The following table presents the change in volume per atom and distance to the site's neighbours of 18 antimony-doped crystals, as calculated with PBE+D3(BJ) using VASP.

| crystal | crystal structure | defect | change in volume (%) | mean distance to neighbours (Å) |
|---|---|---|---|---|
| ZrSeS | P-6m2 | Sb-doped, cell of 24 atoms | -1.782 | 3.00 |
| SnSeS | P2_1/m | Sb-doped, cell of 24 atoms | -0.909 | 2.95 |
| Sn4Se7S | P3m1 | Sb-doped, cell of 36 atoms | -0.705 | 2.95 |
| Hf3Se2S4 | P-3m1 | Sb-doped, cell of 36 atoms | 0.429 | 2.93 |
| ZrHf3Se8 | P2/m | Sb-doped, cell of 24 atoms | -0.068 | 2.91 |
| ZrHfTe3Se | P3m1 | Sb-doped, cell of 36 atoms | -0.573 | 2.87 |
| Sn2TeSeS2 | P3m1 | Sb-doped, cell of 24 atoms | 2.114 | 2.86 |
| TaMoSe3S | P3m1 | Sb-doped, cell of 24 atoms | 1.579 | 2.86 |
| Ga3InTeSe3 | P3m1 | Sb-doped, cell of 32 atoms | 0.687 | 2.82 |
| TaWSe4 | P-6m2 | Sb-doped, cell of 24 atoms | 0.214 | 2.76 |
| Mo2TeSe2S | P-3m1 | Sb-doped, cell of 36 atoms | 0.100 | 2.74 |
| TiSnSe2S2 | P2/m | Sb-doped, cell of 24 atoms | 0.153 | 2.65 |
| Pt2Se3S | P3m1 | Sb-doped, cell of 24 atoms | 2.686 | 2.65 |
| MoSeS | P-3m1 | Sb-doped, −3% biaxial strain in the (0001) plane, cell of 24 atoms | 1.670 | 2.64 |
| GeSeS | P3m1 | Sb-doped, cell of 27 atoms | 2.132 | 2.62 |
| WS2 | P6_3/mmc | Sb-doped, cell of 24 atoms | 4.022 | 2.53 |
| WMoS4 | P-6m2 | Sb-doped, −1% biaxial strain in the (0001) plane, cell of 24 atoms | -0.022 | 2.51 |
| CuSnO2 | P4mm | Sb-doped, cell of 32 atoms | 5.031 | 2.13 |

The largest distance to the site's neighbours in the table belongs to Sb-doped ZrSeS, with 3.00 Å. The smallest distance to the site's neighbours is that of Sb-doped CuSnO2, with 2.13 Å. As a rule, though with some deviations, the crystals whose change in volume per atom is larger are those whose distance to the site's neighbours is smaller.

One deviation concerns Sb-doped Sn2TeSeS2 and Sb-doped WMoS4. The change in volume per atom is larger for Sb-doped Sn2TeSeS2, at 2.114 % against -0.022 %, but the distance to the site's neighbours of Sb-doped Sn2TeSeS2, 2.86 Å, is larger than that of Sb-doped WMoS4, 2.51 Å. A comparison of averages gives a mean distance to the site's neighbours of 2.81 Å for the 15 crystals that contain selenium, against 2.39 Å for all other entries.